The volume per atom, density and formation energy of crystals that contain lithium

VASP 6.6.1 was used with PBE to calculate the volume per atom, density and formation energy of 12 crystals that contain lithium. The table gives the results. The column of mean atomic mass is not output of the calculations. It is taken from the formula.

| crystal | structure | volume per atom (Å³) | density (g/cm³) | formation energy (eV/atom) | mean atomic mass (u) |
|---|---|---|---|---|---|
| Li2InPb | I4/mmm | 21.31 | 6.54 | −0.27 | 84.0 |
| LiAuS2 | C2/c | 20.24 | 5.50 | −0.44 | 67.0 |
| Li2MgPb | Heusler | 19.87 | 5.13 | −0.27 | 61.3 |
| NaLiCo2O4 | C2/m | 8.99 | 4.89 | −1.40 | 26.5 |
| Li4FeCo3O8 | R-3m | 8.24 | 4.89 | −1.52 | 24.3 |
| Cs2LiMoF6 | Fm-3m | 16.90 | 4.74 | −2.63 | 48.3 |
| Li3SbTe4 | I-42m | 32.78 | 4.14 | −0.53 | 81.6 |
| Ca2LiInO4 | P4/mmm | 13.61 | 4.06 | −1.96 | 33.2 |
| Li3Ge2 | P4/mbm | 16.80 | 3.28 | −0.29 | 33.2 |
| Li7AgO4 | P-43m | 9.56 | 3.19 | −1.53 | 18.4 |
| Li4BrCl3 | Cmmm | 18.01 | 2.47 | −1.78 | 26.8 |
| Na2Li2B2O5 | P1 | 10.54 | 2.31 | −2.18 | 14.7 |

The density is highest for Li2InPb and lowest for Na2Li2B2O5. The values are 6.54 g/cm³ and 2.31 g/cm³. Crystals with a higher mean atomic mass mostly have a higher density as well.

Ca2LiInO4 and Li4FeCo3O8 break the tendency. With 33.2 u, the mean atomic mass of Ca2LiInO4 is higher than the 24.3 u of Li4FeCo3O8. Its density, 4.06 g/cm³, is lower than the 4.89 g/cm³ of Li4FeCo3O8. Compared with Li4FeCo3O8, Ca2LiInO4 has heavier atoms. It is nevertheless the less dense crystal. Its atoms are spread out more, at 13.61 Å³ per atom against 8.24 Å³. Density depends on mean atomic mass and volume per atom, and here the volume dominates. With 26.5 u and 26.8 u, the mean atomic mass of NaLiCo2O4 and Li4BrCl3 is nearly the same. The density of NaLiCo2O4 is 4.89 g/cm³, that of Li4BrCl3 is 2.47 g/cm³.

Expect slightly low densities from PBE. It usually gives volumes slightly larger than measured.